Table of density and elastic constant C44 for crystals of space group P-3m1

This table contains 15 crystals of space group P-3m1. For each, the density and elastic constant C44 were calculated with MACE-MPA-0 in MACE.

```json
[
  {"crystal": "W2MoO9", "density (g/cm³)": 5.859, "C44 (GPa)": 179},
  {"crystal": "PtRu5", "density (g/cm³)": 13.560, "C44 (GPa)": 157},
  {"crystal": "TiNb2MoN4", "density (g/cm³)": 7.689, "C44 (GPa)": 141},
  {"crystal": "TiCrAlC", "density (g/cm³)": 4.635, "C44 (GPa)": 118},
  {"crystal": "MnFe3Co2", "density (g/cm³)": 8.190, "C44 (GPa)": 74},
  {"crystal": "WMoSb2", "density (g/cm³)": 10.039, "C44 (GPa)": 57},
  {"crystal": "HfCrN2", "density (g/cm³)": 10.050, "C44 (GPa)": 56},
  {"crystal": "In3Rh2", "density (g/cm³)": 9.172, "C44 (GPa)": 42},
  {"crystal": "BaMg2Sb2", "density (g/cm³)": 4.362, "C44 (GPa)": 28},
  {"crystal": "Ta3Nb3C2N4", "density (g/cm³)": 11.187, "C44 (GPa)": 26},
  {"crystal": "Ni3AuSn2", "density (g/cm³)": 11.144, "C44 (GPa)": 25},
  {"crystal": "Au2PdSn3", "density (g/cm³)": 10.444, "C44 (GPa)": 24},
  {"crystal": "Al6NiAg3", "density (g/cm³)": 5.309, "C44 (GPa)": 20},
  {"crystal": "CuAu5Sn6", "density (g/cm³)": 10.543, "C44 (GPa)": 18},
  {"crystal": "CsAg3O2", "density (g/cm³)": 4.918, "C44 (GPa)": 2}
]
```

In the table, the density of PtRu5 (13.560 g/cm³) is the highest, and that of BaMg2Sb2 (4.362 g/cm³) the lowest. In this set, the density does not follow the elastic constant C44 in any clear way. The mean density is 10.710 g/cm³ among the 3 crystals that contain tin and 7.914 g/cm³ among the others.